Young's modulus and mean nearest-neighbour distance for a set of crystals of space group R3m

We used VASP with PBEsol to calculate the Young's modulus and mean nearest-neighbour distance of 8 crystals of space group R3m. The table shows the values.

| crystal | Young's modulus (GPa) | mean nearest-neighbour distance (Å) |
|---|---|---|
| GeSn3Se4 | 62.9 | 2.7910 |
| Mg2TeSe | 35.7 | 2.6276 |
| MgSe | 40.2 | 2.5693 |
| Al3In2As5 | 85.4 | 2.4887 |
| MgS | 49.1 | 2.4449 |
| GeSn2N4 | 274.9 | 2.0154 |
| ZnSiN2 | 240.3 | 1.7790 |
| B2PN | 434.1 | 1.6836 |

The mean nearest-neighbour distance ranges from 1.6836 Å for B2PN to 2.7910 Å for GeSn3Se4. There is a tendency for the mean nearest-neighbour distance to decrease as the Young's modulus increases. GeSn3Se4 and MgSe go against this tendency. The Young's modulus of GeSn3Se4 is higher (62.9 GPa against 40.2 GPa), yet its mean nearest-neighbour distance is larger (2.7910 Å against 2.5693 Å).